Below are calculated values of the density of states near the Fermi level and defect formation energy for 11 point defects in crystals that contain tungsten. The method is PBE, and the program is GPAW.

\begin{tabular}{lrrrr}
\hline
crystal & crystal structure & defect & DOS within 0.4 eV of the Fermi level (states/eV per atom) & defect formation energy (eV) \\
\hline
W2Si3Ge & Amm2 & W vacancy (next to 2 Ge and 8 Si), cell of 35 atoms & 0.2 & 2.5 \\
W2MoSi4Ge2 & Cm & N interstitial, cell of 28 atoms & 0.2 & 2.7 \\
NbWSi4 & C2/m & Si-on-W antisite, cell of 36 atoms & 0.2 & 3.5 \\
Zr4WC5 & R-3m & Zr interstitial, cell of 31 atoms & 0.3 & 6.4 \\
TiWC2 & R-3m & Ti vacancy, cell of 27 atoms & 0.3 & 4.7 \\
W2SiGeO8 & Pmmm & O vacancy (next to 2 Si), cell of 35 atoms & 0.3 & 5.2 \\
WSiGe & I4mm & Ge vacancy, cell of 26 atoms & 0.3 & 1.8 \\
WGe2 & I4/mmm & Ge vacancy, cell of 26 atoms & 0.4 & 1.3 \\
Ir3WO8 & Cmmm & H interstitial, cell of 25 atoms & 0.4 & 0.2 \\
W3MoN4 & Cm & N vacancy (next to 6 W), cell of 23 atoms & 0.5 & -0.1 \\
Ir2RuWO8 & Pmmm & Ru-on-Ir antisite (site 1 of 2), cell of 24 atoms & 0.5 & -0.8 \\
\hline
\end{tabular}

The defect formation energy of the Zr interstitial in Zr4WC5 is 6.4 eV, the highest in the table. The defect formation energy of the Ru-on-Ir antisite in Ir2RuWO8 is −0.8 eV, the lowest. The density of states near the Fermi level and the defect formation energy tend to move in opposite directions. Where the density of states near the Fermi level is higher, the defect formation energy is mostly lower.

The tendency fails for the Zr interstitial in Zr4WC5 and the W vacancy in W2Si3Ge. Of the two, the Zr interstitial in Zr4WC5 has the higher density of states near the Fermi level, with 0.3 states/eV per atom against 0.2 states/eV per atom. But the defect formation energy of the Zr interstitial in Zr4WC5 is higher: 6.4 eV against 2.5 eV. The O vacancy in W2SiGeO8 and the N interstitial in W2MoSi4Ge2 also depart from the trend. With 0.3 states/eV per atom, the O vacancy in W2SiGeO8 has a higher density of states near the Fermi level than the N interstitial in W2MoSi4Ge2, which has 0.2 states/eV per atom. The defect formation energy of the O vacancy in W2SiGeO8 (5.2 eV) is still higher than the defect formation energy of the N interstitial in W2MoSi4Ge2 (2.7 eV). The defect energies assume exchange of atoms with the pure elements. The defects are neutral.